# Density of states near the Fermi level and lattice parameter a of crystals of space group I4/mmm that contain nitrogen

For 7 crystals of space group I4/mmm that contain nitrogen we calculated the density of states near the Fermi level and lattice parameter a with HSE06, using the unnamed code, and collected the results in the table below. The column with the mean atomic mass was not calculated. It is simply worked out from the chemical formula.

```json
[
  {"crystal": "TiNb2CN2", "DOS within 0.2 eV of the Fermi level (states/eV per atom)": 0.268, "a (Å)": 3.0699, "mean atomic mass (u)": 45.62},
  {"crystal": "HfNb3N4", "DOS within 0.2 eV of the Fermi level (states/eV per atom)": 0.389, "a (Å)": 4.4121, "mean atomic mass (u)": 64.15},
  {"crystal": "Zr3C2N", "DOS within 0.2 eV of the Fermi level (states/eV per atom)": 0.174, "a (Å)": 3.2868, "mean atomic mass (u)": 51.95},
  {"crystal": "HfMo3N4", "DOS within 0.2 eV of the Fermi level (states/eV per atom)": 0.475, "a (Å)": 4.3666, "mean atomic mass (u)": 65.30},
  {"crystal": "HfV3N4", "DOS within 0.2 eV of the Fermi level (states/eV per atom)": 0.576, "a (Å)": 4.2383, "mean atomic mass (u)": 48.42},
  {"crystal": "Ti4CN3", "DOS within 0.2 eV of the Fermi level (states/eV per atom)": 0.235, "a (Å)": 4.2222, "mean atomic mass (u)": 30.69},
  {"crystal": "Zr4CN3", "DOS within 0.2 eV of the Fermi level (states/eV per atom)": 0.232, "a (Å)": 4.5922, "mean atomic mass (u)": 52.37}
]
```

As a rule, the mean atomic mass is higher where the lattice parameter a is larger. This is a tendency, not a strict law. Compare Zr4CN3 with HfMo3N4. Although Zr4CN3 has the larger lattice parameter a (4.5922 Å, against 4.3666 Å), its mean atomic mass of 52.37 u is lower than the 65.30 u of HfMo3N4. HfV3N4 and Ti4CN3 have nearly the same lattice parameter a (4.2383 Å and 4.2222 Å) but clearly different mean atomic masses: 48.42 u and 30.69 u.